## Work function and density of states near the Fermi level of films that contain platinum

Listed below are 9 films that contain platinum together with their work function and density of states near the Fermi level. These values were obtained from calculations with LDA performed in SIESTA. The atomic positions and cell shapes were taken from an earlier relaxation with PBEsol.

```
crystal	crystal structure	film	work function (eV)	DOS within 0.2 eV of the Fermi level (states/eV per atom)
PdPt(101)	P4/mmm	6.7 Å	5.814	2.2
Pt4Os(10-11)	R-3m	7.1 Å	5.851	1.3
Fe2PdPt(110)	Pmmm	6.5 Å	5.139	0.9
AgAuPt2(010)	C2/m	8.4 Å	5.175	0.8
CoPtO2(11-20)	R-3m	8.4 Å	4.813	0.7
PtSi(001)	Pnma	5.9 Å	4.820	0.5
NiPtSi(110)	half-Heusler	9.7 Å	5.192	0.4
AlIn3Pt2(010)	Cmmm	18.8 Å	4.541	0.4
Mg2PtSi(10-10)	P6_3/mmc	11.1 Å	3.480	0.3
```

In most cases, a higher density of states near the Fermi level was accompanied by a larger work function. A comparison of CoPtO2(11-20) and NiPtSi(110) gave a contrary result: CoPtO2(11-20) had a higher density of states near the Fermi level (0.7 states/eV per atom, against 0.4 states/eV per atom for NiPtSi(110)), but its work function was smaller (4.813 eV, against 5.192 eV).